### Volume per atom and formation energy computed for crystals of space group P6_3/mmc that contain gold

For 8 crystals of space group P6_3/mmc that contain gold, the table reports volume per atom and formation energy as obtained from calculations with PBE. These calculations were carried out in GPAW 26.7.0. The column of mean atomic masses is derived from the formulas, not from the calculations.

```
crystal  volume per atom (Å³)  formation energy (eV/atom)  mean atomic mass (u)
AlAuO2                 11.612                      -1.828                 63.99
Au2B3                  12.177                       0.688                 85.27
InNiAu                 17.210                       0.018                123.49
InAu2                  19.761                      -0.115                169.59
LiAuSn                 19.951                      -0.445                107.54
NaAu2                  21.262                      -0.355                138.98
KAu2                   23.824                      -0.313                144.35
SrAuBi                 30.826                      -0.753                164.52
```

The volume per atom ranges from 11.612 Å³ for AlAuO2 to 30.826 Å³ for SrAuBi. Where the volume per atom is larger, the mean atomic mass is usually higher as well.

A counterexample is found in NaAu2 and InAu2. With 21.262 Å³ against 19.761 Å³, NaAu2 has the larger volume per atom. With 138.98 u against 169.59 u, its mean atomic mass is still lower than that of InAu2. InAu2 and LiAuSn have nearly the same volume per atom, 19.761 Å³ and 19.951 Å³. Their mean atomic masses differ clearly, at 169.59 u and 107.54 u.